This section collects effective hole mass and volume per atom for 11 crystals that contain lutetium. The values are results of PBEsol calculations carried out with VASP.

```
crystal,hole mass (mₑ),volume per atom (Å³)
Lu2TaNbO8 (C2),1.75,11.7
LuAlO3 (P6_3/mmc),1.17,11.3
LuScInN3 (Imm2),0.60,12.3
LuSiO (R-3m),0.54,16.0
K2LuAuI6 (Fm-3m),0.41,40.2
Lu2Te3 (R-3c),0.19,32.6
Lu3TaO7 (C222_1),1.70,12.7
Lu3AlO6 (R-3),1.99,12.3
Rb2LuAgI6 (Fm-3m),0.47,40.5
Lu2S3 (R-3c),0.50,23.1
LaLuO3 (P-3m1),5.79,14.0
```

When the crystals are compared pairwise, the one with the larger effective hole mass mostly has the smaller volume per atom. An exception is found in LaLuO3 and LuAlO3. The effective hole mass is 5.79 mₑ for LaLuO3 and 1.17 mₑ for LuAlO3, so LaLuO3 has the larger effective hole mass, while its volume per atom, 14.0 Å³, is larger than that of LuAlO3, 11.3 Å³.

At the upper end of the volume per atom column stands Rb2LuAgI6 with 40.5 Å³. At the lower end stands LuAlO3 with 11.3 Å³. Crystals that contain oxygen, of which there are 6, show a mean volume per atom of 13.0 Å³, while the other crystals average 29.7 Å³.